Calculated lattice parameter a and density of crystals of space group P3m1 that contain carbon

The table below lists the lattice parameter a and density of 14 crystals of space group P3m1 that contain carbon, calculated at the PET-OMat-S level with UPET 0.3.1. The mean atomic mass is derived from the formula, not from the calculations.

| crystal | a (Å) | mean atomic mass (u) | density (g/cm³) |
|---|---|---|---|
| WMoC | 3.068 | 97 | 12.8 |
| Hf3GeSnC3 | 3.515 | 95 | 8.7 |
| Ti2Ta3Sn2C3 | 3.326 | 91 | 8.4 |
| Hf5Ti3C4 | 3.189 | 90 | 10.0 |
| HfNbWC3 | 3.200 | 82 | 11.9 |
| Ge5C | 3.820 | 63 | 5.2 |
| Si4Ge5Sn2C | 3.962 | 60 | 4.5 |
| MoC | 3.534 | 54 | 7.5 |
| VSiSnC | 3.371 | 52 | 4.9 |
| Zr4Nb2C3N3 | 3.249 | 52 | 7.2 |
| ZrSi2SnC2 | 3.249 | 48 | 5.0 |
| Zr3V3C4 | 3.172 | 47 | 5.9 |
| Si3PbC4 | 3.245 | 42 | 5.7 |
| Si5C3 | 2.742 | 22 | 3.0 |

In this table there is no clear relationship between density and lattice parameter a. The largest lattice parameter a belongs to Si4Ge5Sn2C (3.962 Å) and the smallest to Si5C3 (2.742 Å).